## Effective electron mass and minimum direct gap for a set of crystals that contain germanium

For 8 crystals that contain germanium we calculated the effective electron mass and minimum direct gap with PBE, using GPAW, and collected the results in the table below. The structures used here are not relaxed with the same method. They were relaxed earlier with PBEsol. No calculation went into the mean atomic mass. It is derived from the formula of each crystal.

| crystal | mean atomic mass (u) | electron mass (mₑ) | minimum direct gap (eV) |
|---|---|---|---|
| ZnGeN2 (R-3m) | 41.51 | 0.407 | 1.1 |
| ZrTiGe2O6 (Fm-3m) | 38.03 | 0.280 | 1.7 |
| ZrGeO4 (Pmn2_1) | 37.98 | 0.378 | 1.8 |
| HfSi2GeO8 (Pm) | 36.27 | 0.584 | 2.0 |
| HfGe2SnO8 (I-4) | 47.54 | 0.287 | 2.5 |
| Ge2OF5 (C2/m) | 32.03 | 0.568 | 3.8 |
| HfGeO4 (I4_1/a) | 52.52 | 0.746 | 4.4 |
| ZrHfSiGeO8 (I-4m2) | 41.54 | 1.490 | 5.0 |

Across the table, a larger effective electron mass tends to go with a larger minimum direct gap. ZnGeN2 and HfGe2SnO8 are an example where the tendency fails: the effective electron mass of ZnGeN2 is larger (0.407 mₑ against 0.287 mₑ), and still its minimum direct gap, 1.1 eV, is smaller than the 2.5 eV found for HfGe2SnO8. ZrHfSiGeO8 has the largest effective electron mass in the table, at 1.490 mₑ. The smallest effective electron mass belongs to ZrTiGe2O6, at 0.280 mₑ.

Calculations of this kind do not tell us whether all of these crystals can actually be made. Some of them exist only on paper.